Density, basal-plane product of resistivity and mean free path and Drude plasma energy of crystals that contain tungsten

The table below lists the density, basal-plane product of resistivity and mean free path and Drude plasma energy of 9 crystals that contain tungsten, calculated with PBEsol in the unnamed plane-wave code.

| crystal | structure | density (g/cm³) | basal-plane product of resistivity and mean free path (×10⁻¹⁶ Ω m²) | Drude plasma energy (eV) |
|---|---|---|---|---|
| WP | NiAs type | 12.534 | 13.1 | 6.1 |
| VW2N3 | R32 | 13.401 | 7.2 | 6.3 |
| HfWN2 | P-6m2 | 15.026 | 31.8 | 1.9 |
| NbW | P4/nmm | 13.957 | 6.8 | 7.8 |
| TiWCN | P4/mmm | 10.908 | 5.9 | 8.4 |
| VWCO | R3m | 10.668 | 7.0 | 4.9 |
| WMoSi4 | P4/mmm | 8.152 | 55.5 | 2.6 |
| TaW3 | P4/mmm | 18.902 | 9.0 | 7.3 |
| VWC | I-4m2 | 11.753 | 8.5 | 3.9 |

There is a general tendency for the basal-plane product of resistivity and mean free path to fall as the Drude plasma energy rises: a higher Drude plasma energy mostly goes with a smaller basal-plane product of resistivity and mean free path. Compare TaW3 with VWCO: TaW3 has the higher Drude plasma energy (7.3 eV against 4.9 eV) but the larger basal-plane product of resistivity and mean free path (9.0 ×10⁻¹⁶ Ω m² against 7.0 ×10⁻¹⁶ Ω m²).